The table listed the mean nearest-neighbour distance, shear modulus and Debye temperature of 12 crystals that contain silver, calculated with PET-MAD-S 1.6 in UPET.

| crystal | structure | mean nearest-neighbour distance (Å) | shear modulus (GPa) | elastic Debye temperature (K) |
|---|---|---|---|---|
| Cs2AgBiI5Br | I4mm | 3.1827 | 8.1 | 121.30 |
| SrAgSeBr | P4/nmm | 2.9292 | 13.3 | 173.49 |
| ZrAg5 | P4/mmm | 2.9066 | 30.1 | 225.75 |
| Mg2CdAg3 | P-3m1 | 2.8470 | 26.3 | 239.77 |
| CuAg5Sn6 | R-3 | 2.7279 | 11.7 | 143.61 |
| Cu2AgSn | Pmmn | 2.6990 | 28.0 | 231.99 |
| Cu2AgAu | I4/mmm | 2.6959 | 37.0 | 237.73 |
| Na3Sc3Ag6As4P2 | P321 | 2.6929 | 31.3 | 287.43 |
| Y2Zn8InAg | Pmmm | 2.6494 | 41.3 | 304.65 |
| LiAgCl2 | Pmmn | 2.5913 | 14.2 | 234.69 |
| Ag6AsPSe8 | Pm | 2.4141 | 12.3 | 167.41 |
| Cs2InAgClF5 | I4mm | 2.3792 | 13.8 | 202.52 |

Crystals with a higher Debye temperature tended to have a higher shear modulus as well. The tendency did not hold for Mg2CdAg3 and ZrAg5. With a higher Debye temperature (239.77 K against 225.75 K), Mg2CdAg3 nevertheless had the lower shear modulus of the two (26.3 GPa against 30.1 GPa).